Each of the 12 tin-doped crystals in the table has been treated with PBEsol in VASP, and the substitution energy and change in volume per atom given there are the results of these calculations.

```
crystal    crystal structure                                                             defect  substitution energy (eV)  change in volume (%)
LiZnPS4                  I-4                                         Sn-doped, cell of 35 atoms                     1.431                   2.0
Al2AsP                  P3m1                                         Sn-doped, cell of 36 atoms                     1.731                   1.3
ScZnAlO4                 R3m                                         Sn-doped, cell of 28 atoms                     5.634                   4.6
HfTi3N4                 R-3m                                         Sn-doped, cell of 32 atoms                     6.852                   2.2
HfTi2N3                P-3m1                                         Sn-doped, cell of 24 atoms                     6.820                   3.0
Cu2Sb                 P4/nmm                                         Sn-doped, cell of 24 atoms                    -0.067                  -0.2
ScAlGaN3                I4mm  Sn-doped, −2% biaxial strain in the (001) plane, cell of 30 atoms                     4.215                   3.5
Cr2AlC              P6_3/mmc                                         Sn-doped, cell of 32 atoms                     1.021                   1.6
GaIn3N4                 P3m1                                         Sn-doped, cell of 32 atoms                     1.049                   2.1
ScAuO2                  R-3m                                         Sn-doped, cell of 28 atoms                     6.423                   2.2
Al3Ga2P5                Imm2                                         Sn-doped, cell of 30 atoms                     1.631                   1.2
InCo3BiS2               R-3m                                         Sn-doped, cell of 28 atoms                    -0.806                  -1.0
```

- Broadly speaking, change in volume per atom and substitution energy move together: the crystals whose change in volume per atom is larger mostly show a higher substitution energy.
- Counter to this trend, the change in volume per atom of Sn-doped ScZnAlO4 (4.6 %) is larger than that of Sn-doped HfTi3N4 (2.2 %), and yet the substitution energy of Sn-doped ScZnAlO4 (5.634 eV) is lower than that of Sn-doped HfTi3N4 (6.852 eV).
- Another departure concerns Sn-doped GaIn3N4, whose change in volume per atom of 2.1 % is larger than the 1.3 % of Sn-doped Al2AsP. Even so, the substitution energy of Sn-doped GaIn3N4 (1.049 eV) is lower than that of Sn-doped Al2AsP (1.731 eV).

Defect energies in this section are for neutral defects, with atoms exchanged with the pure elements.